A table of band gap, electron affinity and ionisation energy for films that contain arsenic

Below you will find 6 films that contain arsenic. Their band gap, electron affinity and ionisation energy were calculated with MS2, and GPAW was the program used. As a preparation step, all crystal structures were relaxed with r2SCAN.

```
crystal          crystal structure    film  band gap (eV)  electron affinity (eV)  ionisation energy (eV)
GaAs(001)                     Pa-3   3.5 Å          1.833                    3.83                    5.66
In2SbAs(11-20)                P3m1   4.4 Å          1.607                    3.65                    5.26
Al2GaAs3(11-20)               P3m1   8.0 Å          1.383                    4.12                    5.50
AlGa2As3(010)                 Imm2  12.1 Å          1.110                    4.23                    5.34
AlGa4As5(11-20)                R3m   6.0 Å          0.425                    4.86                    5.29
TiRhAs(110)           half-Heusler   4.1 Å          0.390                    3.83                    4.22
```

Looking down the column, GaAs(001) has the largest band gap in the table (1.833 eV), while TiRhAs(110) has the smallest (0.390 eV). As a general pattern, the band gap tends to be larger where the ionisation energy is higher. Some crystals may not follow it.

Exceptions do occur, such as AlGa2As3(010) compared with In2SbAs(11-20). With 5.34 eV against 5.26 eV, AlGa2As3(010) has the higher ionisation energy, but its band gap (1.110 eV) is smaller than that of In2SbAs(11-20) (1.607 eV). Look at In2SbAs(11-20) next to AlGa4As5(11-20). Both have about the same ionisation energy (5.26 eV against 5.29 eV), but the band gap is 1.607 eV for In2SbAs(11-20) and 0.425 eV for AlGa4As5(11-20).